**Crystals that contain bismuth: calculated net spin moment per atom and band gap**

For 7 crystals that contain bismuth, the net spin moment per atom and band gap were calculated with RPBE in SIESTA 5.4.2. The results are given in the following table. Structural relaxation was carried out in advance with PBEsol, not with the method used for the values reported here.

```
crystal,net moment per atom (μB),band gap (eV)
AlRuBi2O6 (R-3),0.1,0.0
VNiBiO6 (Cc),0.2,0.2
Sr2FeBiO6 (Fm-3m),0.3,0.0
AlFeBi2O6 (R3),0.5,1.0
ScFeBi2O6 (R3),0.5,1.1
LaFe2BiO6 (R32),0.7,0.0
MnSnBiN (P3m1),1.0,0.0
```

The values of band gap do not follow those of net spin moment per atom in any recognizable pattern here. The net spin moment per atom ranges from 0.1 μB for AlRuBi2O6 to 1.0 μB for MnSnBiN.

Calculations of this kind do not establish whether all of these crystals can be made, and some of them exist only on paper.